Minimum optical phonon frequency and shear modulus for a set of crystals of space group Cm that contain carbon

Calculated with PET-OMat-S in UPET 0.3.1, the minimum optical phonon frequency and shear modulus of 12 crystals of space group Cm that contain carbon are summarized in the following table.

\begin{tabular}{lrr}
\hline
crystal & min. optical phonon at Γ (cm⁻¹) & shear modulus (GPa) \\
\hline
Si5SnC4 & 78 & 58.0 \\
GePb6C5 & 41 & 42.4 \\
Sc3CoBC3 & 199 & 100.7 \\
Si4Ge3SnC2 & 60 & 56.2 \\
Ta2W3MoC6 & 129 & 213.1 \\
Nb3Si3C5 & 143 & 126.7 \\
Nb3AlC2N2 & 128 & 108.2 \\
SiC11 & 306 & 354.2 \\
Ge13C3 & 48 & 48.1 \\
Ge5C3 & 79 & 65.1 \\
Si7C5 & 89 & 49.1 \\
TiTa5C2N4 & 144 & 163.5 \\
\hline
\end{tabular}

A higher shear modulus is, for most entries, accompanied by a higher minimum optical phonon frequency. For Ta2W3MoC6 and Sc3CoBC3, the trend does not hold: the shear modulus is 213.1 GPa for Ta2W3MoC6 and 100.7 GPa for Sc3CoBC3, whereas the minimum optical phonon frequency is 129 cm⁻¹ and 199 cm⁻¹, respectively, so the minimum optical phonon frequency of Ta2W3MoC6 is lower.

Nor does the tendency hold for Si5SnC4 and Si7C5. Here the shear modulus of Si5SnC4, 58.0 GPa, is higher than the 49.1 GPa of Si7C5, but the corresponding minimum optical phonon frequency values are 78 cm⁻¹ and 89 cm⁻¹, so the minimum optical phonon frequency of Si5SnC4 is lower. Of all entries, SiC11 has the highest shear modulus (354.2 GPa) and GePb6C5 the lowest (42.4 GPa). For the 4 entries that contain germanium, the mean shear modulus is 53.0 GPa, against 146.7 GPa for the others.